The table lists the Poisson's ratio, Young's modulus, mean nearest-neighbour distance and transverse speed of sound of 16 crystals of 5 elements, calculated with PET-OMat-S in UPET.

```
crystal         structure  Poisson's ratio  Young's modulus (GPa)  mean nearest-neighbour distance (Å)  transverse speed of sound (km/s)
K4Na2Al2As3P           Cm             0.22                     36                                 2.85                               2.4
ZrHfTiAlN            Amm2             0.24                    212                                 2.31                               3.4
Mg3ZnSi2Ge2N8          P1             0.25                    244                                 1.86                               4.9
Al3Ga2In3As2P6         P1             0.26                     95                                 2.43                               3.1
AlGaIn2AsP3          Pmm2             0.27                     91                                 2.46                               2.9
Hf2Sn2Te3Se4S          P1             0.27                     14                                 2.57                               1.1
AlIn3SbAsP2          Pmm2             0.27                     73                                 2.55                               2.5
Li2AlGaTeSe3           P1             0.28                     44                                 2.49                               2.1
ScAl3GaInN6            Cm             0.28                    209                                 1.94                               4.3
NbWMo2Si2C2          P3m1             0.29                    298                                 2.30                               3.6
Ti2NbVCr2N6          P3m1             0.29                    316                                 2.09                               4.4
MnAl5Co2CuPt           Pm             0.32                    149                                 2.51                               2.8
Mg4CoNiIr10B4        P4/m             0.32                    244                                 2.30                               2.6
Ni2PtRuSi2Ge2          Pm             0.34                    150                                 2.39                               2.5
Ti2Al2CoNiRh2        Cmmm             0.34                    161                                 2.58                               2.9
Cd2Hg2TeSeS2         Amm2             0.36                     38                                 2.65                               1.5
```

The table shows a tendency for the Young's modulus to decrease as the mean nearest-neighbour distance increases. Compare Ti2Al2CoNiRh2 with AlGaIn2AsP3: Ti2Al2CoNiRh2 has the larger mean nearest-neighbour distance (2.58 Å versus 2.46 Å) but the higher Young's modulus (161 GPa versus 91 GPa). Nearly equal mean nearest-neighbour distances, 2.57 Å for Hf2Sn2Te3Se4S and 2.58 Å for Ti2Al2CoNiRh2, come with Young's moduli that differ clearly, 14 GPa and 161 GPa. Mg3ZnSi2Ge2N8 shows the smallest mean nearest-neighbour distance, 1.86 Å, and K4Na2Al2As3P the largest, 2.85 Å.